**Distance to the site's neighbours and change in volume per atom for point defects in crystals that contain selenium**

The distance to the site's neighbours and change in volume per atom given here for 18 point defects in crystals that contain selenium come from SevenNet-0+D3(BJ) calculations in SevenNet 0.13.0.

```json
[
  {"crystal": "Ga4Se3S", "crystal structure": "P3m1", "defect": "Si-doped, cell of 32 atoms", "mean distance to neighbours (Å)": 2.392, "change in volume (%)": -0.98},
  {"crystal": "Mo2Se3S", "crystal structure": "P3m1", "defect": "P-doped, cell of 24 atoms", "mean distance to neighbours (Å)": 2.424, "change in volume (%)": -0.36},
  {"crystal": "In2CuAgTe2Se2", "crystal structure": "C2", "defect": "Bi-doped, cell of 32 atoms", "mean distance to neighbours (Å)": 2.773, "change in volume (%)": 0.26},
  {"crystal": "GaIn3Te2Se2", "crystal structure": "P3m1", "defect": "As-doped, cell of 32 atoms", "mean distance to neighbours (Å)": 2.521, "change in volume (%)": -0.11},
  {"crystal": "ZrHfSe3S", "crystal structure": "P3m1", "defect": "As-doped, cell of 24 atoms", "mean distance to neighbours (Å)": 2.663, "change in volume (%)": 0.90},
  {"crystal": "SbSeI", "crystal structure": "P2_1/c", "defect": "S-doped, cell of 36 atoms", "mean distance to neighbours (Å)": 2.548, "change in volume (%)": -0.95},
  {"crystal": "WMoSe4", "crystal structure": "P-6m2", "defect": "Cl-doped, −1.6% biaxial strain in the (0001) plane, cell of 24 atoms", "mean distance to neighbours (Å)": 2.514, "change in volume (%)": 0.40},
  {"crystal": "HfSe2", "crystal structure": "CdI2 type", "defect": "I-doped, cell of 27 atoms", "mean distance to neighbours (Å)": 2.915, "change in volume (%)": 2.15},
  {"crystal": "Mo4Te3Se2S3", "crystal structure": "P3m1", "defect": "I-doped, cell of 36 atoms", "mean distance to neighbours (Å)": 2.711, "change in volume (%)": 0.24},
  {"crystal": "Ga3InSe4", "crystal structure": "P3m1", "defect": "Fe-doped, cell of 32 atoms", "mean distance to neighbours (Å)": 2.343, "change in volume (%)": -0.55},
  {"crystal": "W4Se5S3", "crystal structure": "P3m1", "defect": "6.67% Cl", "mean distance to neighbours (Å)": 2.541, "change in volume (%)": -0.22},
  {"crystal": "Hf3SeS5", "crystal structure": "P3m1", "defect": "Zr-doped, cell of 36 atoms", "mean distance to neighbours (Å)": 2.567, "change in volume (%)": 0.14},
  {"crystal": "Cd2SeS", "crystal structure": "Pm", "defect": "Bi-doped, cell of 32 atoms", "mean distance to neighbours (Å)": 2.780, "change in volume (%)": 1.52},
  {"crystal": "MoTeSe", "crystal structure": "P-6m2", "defect": "Cl-doped, cell of 24 atoms", "mean distance to neighbours (Å)": 2.546, "change in volume (%)": 0.73},
  {"crystal": "Hf4TeSe7", "crystal structure": "Pm", "defect": "7.14% Bi", "mean distance to neighbours (Å)": 3.031, "change in volume (%)": 2.74},
  {"crystal": "Sb4Se3S3", "crystal structure": "Pm", "defect": "Cl-doped, cell of 40 atoms", "mean distance to neighbours (Å)": 2.836, "change in volume (%)": 0.61},
  {"crystal": "Ga2TeSe", "crystal structure": "P3m1", "defect": "Sb-doped, cell of 48 atoms", "mean distance to neighbours (Å)": 2.606, "change in volume (%)": 1.12},
  {"crystal": "GaIn3TeSe3", "crystal structure": "P3m1", "defect": "S-doped, cell of 32 atoms", "mean distance to neighbours (Å)": 2.548, "change in volume (%)": -0.88}
]
```

The change in volume per atom mostly follows the distance to the site's neighbours, being larger in crystals whose distance to the site's neighbours is larger. Against this, S-doped SbSeI has a larger distance to the site's neighbours than Cl-doped WMoSe4 (2.548 Å against 2.514 Å) but a smaller change in volume per atom (-0.95 % against 0.40 %).

The same reversal holds for I-doped Mo4Te3Se2S3 relative to Cl-doped MoTeSe: a larger distance to the site's neighbours (2.711 Å against 2.546 Å) together with a smaller change in volume per atom (0.24 % against 0.73 %). Averaged over the 4 crystals that contain hafnium, the distance to the site's neighbours is 2.794 Å. Over the others it is 2.577 Å.